Minimum direct gap and volume per atom calculated for crystals of space group Cmcm

For 11 crystals of space group Cmcm, the minimum direct gap and volume per atom were calculated with PBE using Quantum ESPRESSO 7.5 and are given below.

\begin{tabular}{lrr}
\hline
crystal & minimum direct gap (eV) & volume per atom (Å³) \\
\hline
C & 3.635 & 6.2 \\
BaSrZr2O6 & 3.427 & 14.7 \\
CsAgCl2 & 2.635 & 31.4 \\
PbBiClO2 & 2.159 & 20.5 \\
CaTiO3 & 2.152 & 11.5 \\
WO3 & 1.513 & 14.4 \\
CsAu2Br3 & 1.455 & 36.3 \\
ZrTlCuS3 & 0.660 & 22.0 \\
LiZrCuS3 & 0.503 & 18.3 \\
MgMn2O4 & 0.405 & 9.8 \\
Na2AuP & 0.366 & 22.2 \\
\hline
\end{tabular}

For these crystals, the volume per atom and the minimum direct gap appear unrelated. In this set, Na2AuP has the smallest minimum direct gap, 0.366 eV, and C the largest, 3.635 eV. Calculations with PBE typically give slightly larger volumes than measurement, and correspondingly slightly lower densities. Some of these crystals exist only on paper, and calculations of this kind do not show which of them can be made.